Table of defect formation energy and gap between filled and empty levels for point defects in crystals that contain zinc

Below are 8 point defects in crystals that contain zinc. For each, the defect formation energy and gap between filled and empty levels are given. The values come from r2SCAN calculations in GPAW 26.7.0.

```
crystal,crystal structure,defect,defect formation energy (eV),gap between filled and empty levels (eV)
K4ZnAsP,R3m,"P-on-As antisite, cell of 28 atoms",0.21,1.232
MgZn3O4,Amm2,"Zn vacancy (site 2 of 2), cell of 31 atoms",6.12,0.000
Zn2BiSbO6,R-3,"Zn-on-Sb antisite, cell of 40 atoms",4.15,0.000
Zn2TeS,R3m,"Zn vacancy (next to 3 S and 1 Te), cell of 27 atoms",2.40,0.000
CaZn2P2,P-3m1,"Ca-on-Zn antisite, cell of 30 atoms",-0.22,1.223
Zn2SeS,P-4m2,"S-on-Se antisite, cell of 32 atoms",-0.30,2.193
Zn3CdAs8,C222,"Cd-on-Zn antisite (site 2 of 2), cell of 24 atoms",0.11,0.673
NaZnAs,P4/nmm,"As-on-Na antisite, cell of 24 atoms",2.60,0.000
```

The defect formation energy and the gap between filled and empty levels tend to move in opposite directions. A higher defect formation energy usually comes with a smaller gap between filled and empty levels. An exception: the P-on-As antisite in K4ZnAsP has a higher defect formation energy than the Ca-on-Zn antisite in CaZn2P2 (0.21 eV against −0.22 eV). Its gap between filled and empty levels is larger all the same (1.232 eV against 1.223 eV).

All defects carry no charge. Energies are given for exchange of atoms with the pure elements.